In this table you will find 12 films that contain sulfur. I computed their electron affinity, ionisation energy and minimum direct gap with AM05, running SIESTA. For the structures I relied on a prior relaxation with PBEsol, a separate method from the one behind these numbers.

```
crystal	crystal structure	film	electron affinity (eV)	ionisation energy (eV)	minimum direct gap (eV)
CdSiCS(11-20)	P3m1	8.3 Å	3.78	4.375	0.857
Sn2SeS(110)	–	8 Å, S at the surface	3.70	4.420	0.789
Ge3TeSeS(11-20)	P3m1	7.9 Å	3.96	4.802	0.956
ZrS2(001)	P2_1/c	12.4 Å	4.20	5.166	1.106
GaCuTeS(11-20)	R3m	4.0 Å	3.43	5.243	1.885
Zn5Te2Se2S(11-20)	R3m	6.1 Å	3.31	5.373	2.192
ZrGeSO3(001)	–	10 Å, S at the surface	4.68	5.740	1.503
GaInS3(010)	Cc	13.3 Å	4.17	5.786	1.617
Zn2CdSeS2(100)	Imm2	3.9 Å	3.09	5.841	2.748
MgZn2S3(100)	I-4m2	5.8 Å	3.25	5.921	2.849
ZnHgS2(11-20)	P3m1	5.9 Å	3.76	5.937	2.172
HfSnS4(010)	Pc	12.6 Å	5.33	5.979	0.782
```

At one end of the range in minimum direct gap stands MgZn2S3(100) with 2.849 eV, at the other HfSnS4(010) with 0.782 eV. Where the minimum direct gap is larger, the electron affinity is mostly smaller. I would point to ZrGeSO3(001) and Sn2SeS(110) as a case that goes against this. Although ZrGeSO3(001) has the larger minimum direct gap (1.503 eV, compared with 0.789 eV), its electron affinity (4.68 eV) is larger than that of Sn2SeS(110) (3.70 eV). Sn2SeS(110) and HfSnS4(010) have nearly the same minimum direct gap (0.789 eV and 0.782 eV), but their electron affinity differs clearly: 3.70 eV against 5.33 eV. Among the 4 crystals that contain zinc, the minimum direct gap averages 2.490 eV. Among the others it averages 1.187 eV.